For 8 crystals of space group Cmcm, the band gap on the k-point mesh and maximum atomic spin moment were obtained from r2SCAN calculations carried out with VASP 6.6.1, and the results are collected in the following table. All calculations start from geometries that had been relaxed with PBE+U. Zero stands for any gap under 0.1 eV.

| crystal | gap on the k-point mesh (eV) | max. spin moment of an atom (μB) |
|---|---|---|
| NaZrNiF7 | 2.92 | 1.79 |
| CsHfCoF7 | 1.63 | 2.78 |
| CsZrCoF7 | 1.60 | 2.77 |
| CsTiCoF7 | 1.45 | 2.74 |
| K3CoNiO4 | 0.88 | 1.62 |
| VCrCdO4 | 0.00 | 3.73 |
| Mn2InAsO6 | 0.00 | 4.51 |
| NiSnSbF7 | 0.00 | 1.72 |

Within this set, the band gap on the k-point mesh does not follow the maximum atomic spin moment in any recognizable way. Splitting the table into the 3 crystals that contain oxygen and the remainder gives mean band gaps on the k-point mesh of 0.29 eV and 1.52 eV, respectively. A steady rise in the band gap on the k-point mesh is seen down the group in the series CsTiCoF7 1.45 eV, CsZrCoF7 1.60 eV, CsHfCoF7 1.63 eV.